Using PBEsol as implemented in VASP, the density and volume per atom of 13 crystals of two elements were calculated. The results are shown below. The mean atomic mass is included for comparison. It follows from the formula and was not calculated.

| crystal | structure | density (g/cm³) | mean atomic mass (u) | volume per atom (Å³) |
|---|---|---|---|---|
| CdTe | CsCl type | 7.83 | 120 | 25.45 |
| CaO | zinc blende | 2.67 | 28 | 17.46 |
| LaH2 | fluorite | 5.35 | 47 | 14.58 |
| InTe | rock salt | 6.89 | 121 | 29.23 |
| WSn | rock salt | 12.24 | 151 | 20.53 |
| Si4B | Im-3m | 3.03 | 25 | 13.51 |
| GaAs | R3m | 5.63 | 72 | 21.33 |
| NaI | P2_13 | 3.79 | 75 | 32.83 |
| SiSe2 | Ibam | 3.63 | 62 | 28.37 |
| BeS | P6_3/mmc | 2.11 | 21 | 16.19 |
| PdGe3 | ReO3 type | 4.75 | 81 | 28.37 |
| Si3Ge5 | Cmm2 | 4.29 | 56 | 21.64 |
| CdTe | Pc | 5.78 | 120 | 34.45 |

WSn shows the highest density in the table (12.24 g/cm³), while the lowest belongs to BeS (2.11 g/cm³). The mean atomic mass and the density tend to rise together: a higher mean atomic mass usually comes with a higher density. NaI goes against this trend. Its mean atomic mass is higher than that of LaH2, 75 u against 47 u. Yet its density is lower, 3.79 g/cm³ against 5.35 g/cm³. The lower density of NaI compared with LaH2 comes from its volume per atom, 32.83 Å³ against 14.58 Å³. This outweighs the heavier atoms of NaI, since density is simply mean atomic mass over volume per atom.